## Bulk modulus, formation energy, shear modulus and Poisson's ratio in crystals of three elements

This table reports calculated bulk modulus, formation energy, shear modulus and Poisson's ratio for 13 crystals of three elements. The calculations used PBEsol in Quantum ESPRESSO.

\begin{tabular}{lrrrr}
\hline
crystal & bulk modulus (GPa) & formation energy (eV/atom) & shear modulus (GPa) & Poisson's ratio \\
\hline
LaPd2Pb (P4/mmm) & 94.0 & -0.5479 & 20 & 0.400 \\
ZrV2Co2 (I4/mmm) & 173.8 & 0.0634 & 45 & 0.381 \\
CaPd2Ge2 (I4/mmm) & 100.1 & -0.7451 & 30 & 0.366 \\
La3PbTe4 (Pm-3m) & 56.1 & -1.2613 & 22 & 0.324 \\
Y2ZnS4 (spinel) & 72.8 & -1.7155 & 30 & 0.320 \\
AlInAs2 (Pmn2\_1) & 63.7 & -0.3065 & 33 & 0.281 \\
Li9PN2 (R-3m) & 41.7 & -0.4196 & 22 & 0.273 \\
Pb4TeS3 (Pm-3m) & 56.0 & -0.4370 & 30 & 0.272 \\
Al4Sb3As (P-4m2) & 57.5 & -0.1760 & 31 & 0.271 \\
TaAlRu2 (Heusler) & 261.7 & -0.7142 & 142 & 0.270 \\
Ta3NbC4 (Cmmm) & 339.7 & -0.6747 & 226 & 0.228 \\
SrHCl (P6\_3/mmc) & 38.8 & -1.5798 & 26 & 0.225 \\
Ti2NbB6 (R-3m) & 278.6 & -1.0319 & 254 & 0.150 \\
\hline
\end{tabular}

With 339.7 GPa, Ta3NbC4 shows the highest bulk modulus of the crystals listed, whereas SrHCl shows the lowest bulk modulus, 38.8 GPa. Crystals with a higher bulk modulus tend to have a higher shear modulus. Comparing LaPd2Pb with Pb4TeS3 gives a counterexample. The bulk modulus of LaPd2Pb (94.0 GPa) exceeds that of Pb4TeS3 (56.0 GPa), while the shear modulus of LaPd2Pb (20 GPa) is lower than that of Pb4TeS3 (30 GPa).